For 12 crystals of space group P6_3/mmc, the density and bulk modulus were calculated with LDA using the unnamed plane-wave code, and the results are collected below.

```
crystal  density (g/cm³)  bulk modulus (GPa)
Ir                 23.00                 402
Fe                  9.66                 350
Rh                 12.91                 317
Pt                 21.86                 299
Co                 10.17                 274
Ni                  9.71                 252
AlN                 3.57                 223
Cu                  9.71                 189
Ag                 11.17                 139
Ti3Al               4.54                 129
Si                  2.37                  97
Ge                  5.44                  72
```

As a rule, the density and the bulk modulus go up together here, though not in every case. Ag does not fit this tendency. Its density is higher than that of Fe (11.17 g/cm³ against 9.66 g/cm³), yet its bulk modulus is lower (139 GPa against 350 GPa). Likewise, Ge does not follow the pattern relative to AlN. Its density is higher (5.44 g/cm³, compared with 3.57 g/cm³ for AlN), and yet its bulk modulus of 72 GPa is lower than the value of 223 GPa for AlN. The highest bulk modulus belongs to Ir, and the lowest to Ge.